Computed mean nearest-neighbour distance and density for crystals of three elements

The values in this table come from r2SCAN+rVV10 calculations in VASP 6.6.1 and cover the mean nearest-neighbour distance and density of 10 crystals of three elements. Unlike the other columns, the mean atomic mass requires no calculation beyond the formula.

```
crystal          mean nearest-neighbour distance (Å)  mean atomic mass (u)  density (g/cm³)
PtWSe4 (P3m1)                                  2.529                115.80            8.813
AlInBi2 (P-4m2)                                2.796                139.94            6.682
ZrHfSe4 (P-3m1)                                2.680                 97.60            6.369
GeSnO2 (Imma)                                  2.094                 55.83            5.990
PbIBr (R3m)                                    3.104                138.00            5.921
GaCuO2 (P4mm)                                  1.977                 41.32            5.706
Ga2InSb3 (P3m1)                                2.674                103.26            5.599
TiSnSe4 (P3m1)                                 2.635                 80.41            5.430
CdPbS2 (P-6m2)                                 2.578                 95.93            5.098
ScGaS3 (P3m1)                                  2.348                 42.17            3.279
```

GaCuO2 marks the lower end of the mean nearest-neighbour distance values with 1.977 Å, and PbIBr the upper end with 3.104 Å. Where the mean nearest-neighbour distance is larger, the mean atomic mass is mostly higher too. Counter to this tendency, the mean atomic mass of ZrHfSe4 (97.60 u) is lower than that of PtWSe4 (115.80 u), even though the mean nearest-neighbour distance of ZrHfSe4 is larger (2.680 Å vs 2.529 Å).